The table lists 6 films with (100) faces. For each, it gives the band gap, ionisation energy and electron affinity. The values were calculated with PBEsol in GPAW 26.7.0.

| crystal | crystal structure | film | band gap (eV) | ionisation energy (eV) | electron affinity (eV) |
|---|---|---|---|---|---|
| Si5C(100) | I-4m2 | 5.4 Å, H-capped | 0.20 | 4.10 | 3.90 |
| ZnTl2GeSe4(100) | I-42m | 7.9 Å | 0.77 | 5.62 | 4.85 |
| In2BSb3(100) | Imm2 | 4.2 Å | 0.83 | 4.78 | 3.94 |
| ZnP2(100) | Pna2_1 | 9.2 Å | 1.26 | 5.01 | 3.75 |
| Si5Ge(100) | Imm2 | 3.9 Å, H-capped | 1.99 | 5.04 | 3.05 |
| Mg5ZnO6(100) | – | 13 Å, Mg at the surface | 3.20 | 5.07 | 1.87 |

A larger band gap generally went with a smaller electron affinity. This was a tendency, not a strict rule. ZnTl2GeSe4(100) went against this. Its band gap was larger than that of Si5C(100) (0.77 eV against 0.20 eV). Yet its electron affinity was larger: 4.85 eV against 3.90 eV. Of all the crystals, Mg5ZnO6(100) reached the largest band gap: 3.20 eV. Si5C(100) had the smallest band gap: 0.20 eV.